Calculated minimum direct gaps of crystals that contain oxygen

I calculated the minimum direct gaps of 9 crystals that contain oxygen with PBE in GPAW 26.7.0 and list the results in the table below. The geometries come from an earlier relaxation with PBEsol, not from the method used for the properties. The mean atomic mass is taken from the formula of each crystal and does not come from the computations.

| crystal | minimum direct gap (eV) | mean atomic mass (u) |
|---|---|---|
| SiO2 (P2_1) | 5.660 | 20.03 |
| KScZr2O6 (Pmm2) | 3.952 | 36.25 |
| ZrHfO4 (C2/m) | 3.722 | 55.62 |
| Sr2ZrHfO6 (P4/m) | 3.663 | 54.09 |
| BaSrZr2O6 (Pmm2) | 3.552 | 50.34 |
| AlInO3 (R32) | 2.938 | 37.96 |
| YGa2InO6 (R3) | 2.728 | 43.92 |
| BaCaTi2O6 (Pmm2) | 2.348 | 36.91 |
| BaCaTi2O6 (Fm-3m) | 1.893 | 36.91 |

I find no clear relation between the mean atomic mass and the minimum direct gap in this set. A nearly identical mean atomic mass (36.25 u for KScZr2O6, 36.91 u for BaCaTi2O6 (Pmm2)) does not imply a similar minimum direct gap: the values are 3.952 eV and 2.348 eV.